Table of maximum zone-centre phonon frequency without LO shift and Poisson's ratio for crystals of space group Pmm2 that contain oxygen

For 13 crystals of space group Pmm2 that contain oxygen, we report the maximum zone-centre phonon frequency without LO shift and Poisson's ratio as obtained from calculations with MACE-MPA-0, run in MACE 0.3.16.

<table>
<tr><th>crystal</th><th>max. phonon at Γ, no LO shift (cm⁻¹)</th><th>Poisson's ratio</th></tr>
<tr><td>NaLiTa2O6</td><td>876.44</td><td>0.2912</td></tr>
<tr><td>KLiTa2O6</td><td>836.51</td><td>0.2638</td></tr>
<tr><td>RbLiTa2O6</td><td>826.24</td><td>0.2473</td></tr>
<tr><td>SrCaHf2O6</td><td>787.60</td><td>0.3169</td></tr>
<tr><td>BaSrHf2O6</td><td>769.84</td><td>0.2483</td></tr>
<tr><td>SrCaZr2O6</td><td>752.07</td><td>0.3329</td></tr>
<tr><td>BaCaZr2O6</td><td>730.95</td><td>0.3044</td></tr>
<tr><td>NaLaSn2O6</td><td>724.77</td><td>0.2883</td></tr>
<tr><td>SrCaSn2O6</td><td>720.75</td><td>0.2713</td></tr>
<tr><td>BaZr2PbO6</td><td>690.47</td><td>0.2962</td></tr>
<tr><td>SrCaNb2O6</td><td>584.43</td><td>0.3317</td></tr>
<tr><td>TiNbPb2O6</td><td>566.24</td><td>0.2844</td></tr>
<tr><td>Ba2LaCu2BiO7</td><td>517.85</td><td>0.2901</td></tr>
</table>

Among the crystals listed, the highest Poisson's ratio belongs to SrCaZr2O6 (0.3329) and the lowest Poisson's ratio to RbLiTa2O6 (0.2473). No clear trend connects the Poisson's ratio with the maximum zone-centre phonon frequency without LO shift here.

Whether every crystal in this set can be made is not something these calculations reveal, and some of the structures exist only on paper.